Calculated volume per atom and bulk modulus of crystals of two elements

The following table contains volume per atom and bulk modulus for 14 crystals of two elements. The values were calculated with UPET at the PET-MAD-S 1.6 level. No calculation is required for the mean atomic mass, which is determined by the formula.

| crystal | volume per atom (Å³) | bulk modulus (GPa) | mean atomic mass (u) |
|---|---|---|---|
| MoN (WC type) | 10.10 | 261.01 | 55 |
| FeS2 (Pnnm) | 13.47 | 150.47 | 40 |
| Al4Cu3 (C2/m) | 13.64 | 105.65 | 43 |
| TaC (zinc blende) | 13.98 | 225.05 | 96 |
| Pd3Mo (I4/mmm) | 14.83 | 188.12 | 104 |
| Ta5W3 (P2/m) | 17.14 | 170.10 | 182 |
| Mg2B (rutile) | 17.87 | 58.25 | 20 |
| PtGe4 (P4/nbm) | 17.89 | 81.03 | 97 |
| Nb8Au (I4/mmm) | 18.10 | 141.12 | 104 |
| ZrS (WC type) | 18.11 | 128.16 | 62 |
| Hg2B (rutile) | 18.76 | 78.46 | 137 |
| ZrAl (P4/mmm) | 19.21 | 104.42 | 59 |
| CdS (wurtzite) | 25.35 | 61.24 | 72 |
| CuI (zinc blende) | 27.15 | 46.11 | 95 |

The bulk modulus is mostly lower where the volume per atom is larger. An exception is formed by ZrAl and Mg2B: the volume per atom of ZrAl (19.21 Å³) is larger than that of Mg2B (17.87 Å³), yet its bulk modulus (104.42 GPa) is higher than that of Mg2B (58.25 GPa). Ta5W3 and Al4Cu3 also depart from the tendency. Although a larger volume per atom is found for Ta5W3 (17.14 Å³ against 13.64 Å³), its bulk modulus is higher, with 170.10 GPa against 105.65 GPa for Al4Cu3. The highest bulk modulus in the table is found for MoN (261.01 GPa), the lowest for CuI (46.11 GPa).